## The elastic constant C13 and elastic constant C12 of crystals of space group R-3m

The table below lists the elastic constant C13 and elastic constant C12 of 15 crystals of space group R-3m. All values were calculated with PBEsol in the unnamed plane-wave code.

```
crystal    C13 (GPa)  C12 (GPa)
Pd5Pt3           175     194.19
Ti2Co3Pt3        120     160.29
AlGaAu2O4        112     102.25
AlGaCu2O4        103      83.21
ThB2C            101      66.90
GaAgO2            84      89.95
AlGaAg2O4         80      88.90
NaCoO2            77      93.94
HgCN2             77      72.15
Al4InN5           76     127.87
MgHgO2            57      48.14
Mg3Sn2S2          33      25.29
BaHgS2            25      20.49
Li6ZnAg           14      20.31
K4CdAs2            7       9.21
```

Of all the crystals in the table, Pd5Pt3 has the highest elastic constant C13, 175 GPa, and K4CdAs2 has the lowest, 7 GPa. There is a tendency here: a higher elastic constant C13 usually goes along with a higher elastic constant C12.

The trend is not followed by AlGaCu2O4 and Al4InN5. The elastic constant C13 of AlGaCu2O4 is higher (103 GPa, against 76 GPa for Al4InN5), while the elastic constant C12 of AlGaCu2O4, at 83.21 GPa, is lower than the 127.87 GPa of Al4InN5. ThB2C and NaCoO2 are another exception: ThB2C has the higher elastic constant C13 (101 GPa against 77 GPa), yet its elastic constant C12 is lower than that of NaCoO2 (66.90 GPa against 93.94 GPa). Look at the series AlGaCu2O4 103 GPa, AlGaAg2O4 80 GPa, AlGaAu2O4 112 GPa. Only one element is swapped, each time for the next one down its group, yet the elastic constant C13 does not move in one direction throughout.